## Surface energy and mean nearest-neighbour distance for films with (100) faces

The table below lists the surface energy and mean nearest-neighbour distance of 13 films with (100) faces, calculated at the PET-OMAD-S level with UPET 0.3.1.

\begin{tabular}{lrrrr}
\hline
crystal & crystal structure & film & surface energy (J/m²) & mean nearest-neighbour distance (Å) \\
\hline
VO2(100) & P4\_2/mnm & 11.4 Å & 0.71 & 1.838 \\
MgZn2O3(100) & C2 & 4.8 Å & 1.26 & 1.895 \\
Si5Ge3C2(100) & I-4m2 & 7.1 Å & 1.10 & 2.090 \\
WMoN2(100) & Imm2 & 7.2 Å & 2.02 & 2.100 \\
CuBiSeO(100) & P4/nmm & 3.9 Å & 0.46 & 2.220 \\
WP2(100) & C2/m & 14.8 Å & 1.70 & 2.393 \\
Pt4SiGe(100) & C2/m & 6.6 Å & 1.38 & 2.401 \\
TiPdSi2(100) & Pmn2\_1 & 3.9 Å & 1.45 & 2.438 \\
ZnAl4Cu(100) & I422 & 6.1 Å & 1.11 & 2.502 \\
WMo2(100) & Fmmm & 7.8 Å & 3.85 & 2.626 \\
IrW(100) & Pmma & 8.9 Å & 2.82 & 2.637 \\
TiW3(100) & C2/m & 8.9 Å & 3.16 & 2.660 \\
ZrNb3(100) & Cmmm & 11.5 Å & 2.09 & 2.752 \\
\hline
\end{tabular}

For mean nearest-neighbour distance, the extremes are ZrNb3(100) at 2.752 Å and VO2(100) at 1.838 Å, the former being the largest and the latter the smallest in the table. On the whole, crystals with a higher surface energy also have a larger mean nearest-neighbour distance. WMoN2(100) and ZnAl4Cu(100) are an exception: the surface energy of WMoN2(100) is higher (2.02 J/m² against 1.11 J/m²), but its mean nearest-neighbour distance of 2.100 Å is smaller than that of ZnAl4Cu(100) (2.502 Å).